Lattice thermal conductivity at 300 K, elastic constant C33 and volume per atom for crystals of three elements

For each of 11 crystals of three elements, the table gives lattice thermal conductivity at 300 K, elastic constant C33 and volume per atom. These are PET-OMAD-S results obtained with UPET.

```
crystal   structure  lattice thermal conductivity at 300 K (W/(m K))  C33 (GPa)  volume per atom (Å³)
MgZnO2         R-3m                                             9.95        322                 9.537
Sr2CaO3       P-3m1                                             5.70        172                15.682
ScInN2        P-4m2                                            56.05        174                14.840
CsBiTe2        R-3m                                             1.13         41                39.840
InPO4      I4_1/amd                                             6.92        384                11.078
YPO4       I4_1/amd                                            15.27        357                11.883
Ca2MgTe3      P-3m1                                             4.21         72                29.187
Cd2HgSe3       P3m1                                             1.53         78                28.359
CaTa2O6       P-31m                                             4.28        105                13.171
AlIn4Sb5        R3m                                             8.96         86                33.454
ZrGeC2         P3m1                                            39.27        220                14.136
```

- Volume per atom and elastic constant C33 tend to move in opposite directions: where volume per atom is larger, elastic constant C33 is mostly lower.
- Against the tendency: volume per atom 14.840 Å³ for ScInN2 and 13.171 Å³ for CaTa2O6, elastic constant C33 174 GPa and 105 GPa. The elastic constant C33 of ScInN2 is thus higher despite its larger volume per atom.
- The highest elastic constant C33 belongs to InPO4, at 384 GPa. The lowest belongs to CsBiTe2, at 41 GPa.
- Crystals that contain oxygen (5 of them) average 268 GPa in elastic constant C33. The remaining crystals average 112 GPa.